**Bulk modulus and minimum optical phonon frequency of crystals of space group I-4m2**

Calculated data: bulk modulus and minimum optical phonon frequency of 8 crystals of space group I-4m2. Method: PET-MAD-S 1.6. Program: UPET.

| crystal | bulk modulus (GPa) | min. optical phonon at Γ (cm⁻¹) |
|---|---|---|
| W2Ge3C5 | 192.95 | 60 |
| Ga2CuPS2 | 76.76 | 77 |
| Ga2CuAsS2 | 71.49 | 73 |
| AlGa2Sb2N | 68.38 | 45 |
| Ga2CuSbS2 | 64.99 | 66 |
| AlIn4As3P2 | 62.33 | 47 |
| Al5Sb3As2 | 56.78 | 57 |
| Mg2Zn2HgSe5 | 52.17 | 28 |

The highest bulk modulus is that of W2Ge3C5, at 192.95 GPa. The lowest bulk modulus is that of Mg2Zn2HgSe5, at 52.17 GPa. A higher minimum optical phonon frequency mostly goes with a higher bulk modulus in this table. Ga2CuAsS2 goes against this: its minimum optical phonon frequency is higher than that of W2Ge3C5 (73 cm⁻¹ against 60 cm⁻¹), yet its bulk modulus is lower (71.49 GPa against 192.95 GPa). Al5Sb3As2 and AlGa2Sb2N also break the trend. Al5Sb3As2 has the higher minimum optical phonon frequency (57 cm⁻¹ against 45 cm⁻¹), but its bulk modulus of 56.78 GPa is lower than the 68.38 GPa of AlGa2Sb2N. Down one group: Ga2CuPS2 76.76 GPa, Ga2CuAsS2 71.49 GPa, Ga2CuSbS2 64.99 GPa. The bulk modulus falls at each step. These calculations do not show whether all of these crystals can be made. Some exist only on paper.